# Films that contain nitrogen: calculated mean nearest-neighbour distance and surface energy

The following table reports calculated mean nearest-neighbour distance and surface energy for 11 films that contain nitrogen, obtained with PET-OMat-S in UPET.

| crystal | crystal structure | film | mean nearest-neighbour distance (Å) | surface energy (J/m²) |
|---|---|---|---|---|
| Ga2PN(11-20) | R3m | 7.1 Å | 2.030 | 0.5 |
| Ti2CN(001) | Pmmn | 12.0 Å | 2.084 | 3.6 |
| NbN(11-20) | WC type | 11.8 Å | 2.180 | 2.7 |
| ZrHfN2(010) | C2/m | 7.9 Å | 2.154 | 1.9 |
| ZrHf2CN2(110) | I4mm | 4.5 Å | 2.184 | 1.4 |
| MoN(10-10) | P6_3/mmc | 12.4 Å | 2.138 | 1.7 |
| ZrRuN2(11-20) | R-3m | 8.3 Å | 2.145 | 2.5 |
| AlFe6AsN2(100) | I-42m | 7.8 Å | 1.962 | 1.6 |
| Si2N2O(010) | Cmc2_1 | 5.5 Å | 1.641 | 2.0 |
| TaNbN2(11-20) | P-6m2 | 7.3 Å | 2.141 | 2.7 |
| TiAlN2(11-20) | P3m1 | 6.3 Å | 1.867 | 1.6 |

Within this set, the mean nearest-neighbour distance and the surface energy show no clear relation to each other. The largest mean nearest-neighbour distance in the table belongs to ZrHf2CN2(110) (2.184 Å) and the smallest mean nearest-neighbour distance to Si2N2O(010) (1.641 Å).